In this example, 8 silver-doped crystals are compared. Their change in volume per atom, distance to the site's neighbours and substitution energy were calculated with PBE, using VASP 6.6.1.

| crystal | crystal structure | defect | change in volume (%) | mean distance to neighbours (Å) | substitution energy (eV) |
|---|---|---|---|---|---|
| Pd | fcc | Ag-doped, cell of 27 atoms | 0.53 | 2.797 | -0.039 |
| ZnCdTe2 | R3m | Ag-doped, cell of 28 atoms | 0.30 | 2.804 | 1.090 |
| TaAl5CuW | P4/mmm | Ag-doped, cell of 32 atoms | 1.29 | 2.820 | 0.933 |
| ZnGeO3 | R-3 | Ag-doped, cell of 40 atoms | 1.92 | 2.182 | 3.705 |
| Sr2TiSnO6 | I4/m | Ag-doped, cell of 40 atoms | -0.33 | 2.888 | 7.508 |
| MnSe | NiAs type | Ag-doped, cell of 36 atoms | 0.72 | 2.780 | 0.970 |
| Al | fcc | Ag-doped, cell of 36 atoms | 0.23 | 2.872 | 0.106 |
| SiO2 | P4_2/mnm | Ag-doped, cell of 24 atoms | 6.11 | 2.009 | 10.348 |

Of all crystals in the table, Ag-doped SiO2 has the largest change in volume per atom, 6.11 %, while Ag-doped Sr2TiSnO6 has the smallest change in volume per atom, -0.33 %. As a rule, crystals with a larger distance to the site's neighbours are seen to have a smaller change in volume per atom, although there are exceptions. The trend does not hold everywhere. Compared with Ag-doped Pd, Ag-doped TaAl5CuW has a larger distance to the site's neighbours (2.820 Å against 2.797 Å), but its change in volume per atom is larger (1.29 % against 0.53 %). If only the 3 crystals that contain oxygen are considered, a mean change in volume per atom of 2.57 % is obtained, compared with 0.61 % for the remaining crystals.

Only neutral defects are treated, and each energy is given relative to the pure elements with which atoms are exchanged.